# Calculated surface energy, work function and density of states near the Fermi level: films that contain tungsten

Each row holds one of 10 films that contain tungsten. The columns give surface energy, work function and density of states near the Fermi level. The values come from calculations with r2SCAN in GPAW 26.7.0.

| crystal | crystal structure | film | surface energy (J/m²) | work function (eV) | DOS within 0.2 eV of the Fermi level (states/eV per atom) |
|---|---|---|---|---|---|
| W2B(101) | I4/mcm | 9.0 Å | 3.48 | 4.3 | 0.55 |
| TaW(100) | Cmmm | 4.8 Å | 3.62 | 3.6 | 1.04 |
| TiWO4(100) | Pmn2_1 | 8.5 Å | 1.30 | 3.3 | 0.34 |
| AlWMo(100) | I4mm | 4.8 Å | 3.06 | 3.9 | 0.95 |
| TaW2Mo2(100) | C2/m | 12.9 Å | 3.64 | 4.3 | 0.65 |
| HfWC(11-20) | P3m1 | 6.2 Å | 3.15 | 3.4 | 0.59 |
| Ta2W2Mo3(110) | C2/m | 8.7 Å | 3.41 | 4.5 | 0.71 |
| W6C5(110) | C2/m | 13.1 Å | 2.16 | 4.2 | 0.37 |
| WN(11-20) | WC type | 8.5 Å | 1.81 | 4.5 | 0.46 |
| YWO4(010) | Cmmm | 13.8 Å | 0.72 | 3.8 | 0.47 |

The density of states near the Fermi level is highest for TaW(100) (1.04 states/eV per atom). It is lowest for TiWO4(100) (0.34 states/eV per atom). A higher density of states near the Fermi level mostly goes with a higher surface energy. This is a tendency, not a strict rule.

Compare AlWMo(100) with W2B(101). The density of states near the Fermi level of AlWMo(100) is higher: 0.95 states/eV per atom against 0.55 states/eV per atom. The surface energy of AlWMo(100) is lower: 3.06 J/m² against 3.48 J/m². Split the table by whether the crystals contain tantalum. The 3 that do have a mean density of states near the Fermi level of 0.80 states/eV per atom. The others have a mean of 0.53 states/eV per atom.